We report the defect formation energy and maximum shift of a host atom of 13 germanium vacancies in crystals that contain germanium. The values were obtained from PBEsol calculations in the unnamed plane-wave code.

| crystal | crystal structure | defect | defect formation energy (eV) | max. shift of a host atom (Å) |
|---|---|---|---|---|
| TiNbGe4 | F222 | Ge vacancy (14-fold site), cell of 35 atoms | 1.5 | 0.25 |
| Ge15Sn | P3m1 | Ge vacancy (site 4 of 15), cell of 47 atoms | 2.2 | 0.48 |
| Fe6Ge2B | P-62m | Ge vacancy, cell of 26 atoms | 2.4 | 0.09 |
| LaIr3Ge2 | P6/mmm | Ge vacancy, cell of 35 atoms | 2.5 | 0.11 |
| SiGe4 | I-4m2 | Ge vacancy (site 2 of 5), cell of 49 atoms | 2.9 | 0.57 |
| LaTiGe2 | Cmcm | Ge vacancy (5-fold site), cell of 31 atoms | 3.2 | 0.23 |
| Si3Ge | P3m1 | Ge vacancy (site 4 of 4), cell of 47 atoms | 3.2 | 0.55 |
| Si11Ge3 | Cm | Ge vacancy (site 2 of 3), cell of 55 atoms | 3.2 | 0.52 |
| Zr2V2SiGe | P4mm | Ge vacancy, cell of 23 atoms | 4.3 | 0.04 |
| Ag2GeO3 | Pmmn | Ge vacancy, cell of 23 atoms | 6.9 | 0.49 |
| Si3Ge3N8 | C2 | Ge vacancy (site 2 of 2), cell of 27 atoms | 8.4 | 0.15 |
| Sr3GeO5 | P-43m | Ge vacancy, cell of 35 atoms | 10.2 | 0.40 |
| ScNbGe2O8 | I-4 | Ge vacancy (site 1 of 2), cell of 23 atoms | 10.6 | 0.12 |

The Ge vacancy in SiGe4 shows the largest maximum shift of a host atom, 0.57 Å. At the other end, the Ge vacancy in Zr2V2SiGe has the smallest maximum shift of a host atom, 0.04 Å. In this table, the defect formation energy and the maximum shift of a host atom show no clear relation.

The defects carry no charge. Their energies are referenced to the pure elements, with which atoms are exchanged.